This table covers 8 crystals that contain phosphorus and gives volume per atom, density, formation energy and Fermi velocity for each. The values come from PBE calculations run in GPAW.

| crystal | structure | volume per atom (Å³) | density (g/cm³) | formation energy (eV/atom) | mean Fermi velocity (×10⁵ m/s) |
|---|---|---|---|---|---|
| TaVP2 | Imm2 | 14.7 | 8.3 | −0.8747 | 2.561 |
| MnMoP2 | P-3m1 | 13.6 | 6.5 | −0.5729 | 3.740 |
| MnCrP2 | P-3m1 | 12.5 | 5.6 | −0.4928 | 2.846 |
| Fe2GeP | P-6m2 | 12.9 | 6.9 | −0.2474 | 3.672 |
| In2SbP | C222 | 24.6 | 6.4 | 0.0954 | 8.571 |
| SnPbBiP | R3m | 34.7 | 6.8 | 0.2193 | 7.027 |
| Ag2P | P6/mmm | 17.8 | 7.7 | 0.4117 | 7.450 |
| MoP2 | P6/mmm | 14.0 | 6.2 | 0.4448 | 5.552 |

The formation energy ranges from −0.8747 eV/atom for TaVP2 to 0.4448 eV/atom for MoP2. Formation energy and Fermi velocity go together, as a rule. A higher formation energy mostly comes with a higher Fermi velocity. MoP2 breaks the tendency. With 0.4448 eV/atom, its formation energy is higher than the 0.0954 eV/atom of In2SbP. Its Fermi velocity of 5.552 ×10⁵ m/s is lower than the 8.571 ×10⁵ m/s of In2SbP.

With PBE, expect volumes a little above measured values and densities a little below.